**Distance to the site's neighbours and change in volume per atom of magnesium-doped crystals**

The table lists distance to the site's neighbours and change in volume per atom for 9 magnesium-doped crystals, calculated with PET-OMat-S in UPET.

\begin{tabular}{lrrrr}
\hline
crystal & crystal structure & defect & mean distance to neighbours (Å) & change in volume (\%) \\
\hline
Li3SbS3 & R-3 & Mg-doped, cell of 28 atoms & 2.653 & -5.87 \\
TlCl & rock salt & Mg-doped, cell of 32 atoms & 2.597 & -2.78 \\
InCuO2 & R-3m & Mg-doped, cell of 28 atoms & 2.147 & -2.35 \\
Ga3InP4 & Amm2 & Mg-doped, cell of 32 atoms & 2.476 & -0.42 \\
ScAlGa2N4 & P3m1 & Mg-doped, cell of 32 atoms & 2.062 & -0.39 \\
AlGa3As2N2 & P3m1 & Mg-doped, cell of 32 atoms & 2.002 & -0.22 \\
AlGa2InO6 & R3 & Mg-doped, cell of 40 atoms & 2.094 & 1.56 \\
NaLiC2 & Imm2 & Mg-doped, cell of 32 atoms & 2.214 & 1.84 \\
LiH & rock salt & Mg-doped, cell of 54 atoms & 1.973 & 2.14 \\
\hline
\end{tabular}

The largest change in volume per atom belongs to Mg-doped LiH (2.14 %), the smallest to Mg-doped Li3SbS3 (-5.87 %). Crystals with a larger change in volume per atom mostly have a smaller distance to the site's neighbours. Compare Mg-doped NaLiC2 and Mg-doped ScAlGa2N4: the change in volume per atom is larger for Mg-doped NaLiC2 (1.84 %, against -0.39 %), but the distance to the site's neighbours is larger (2.214 Å, against 2.062 Å).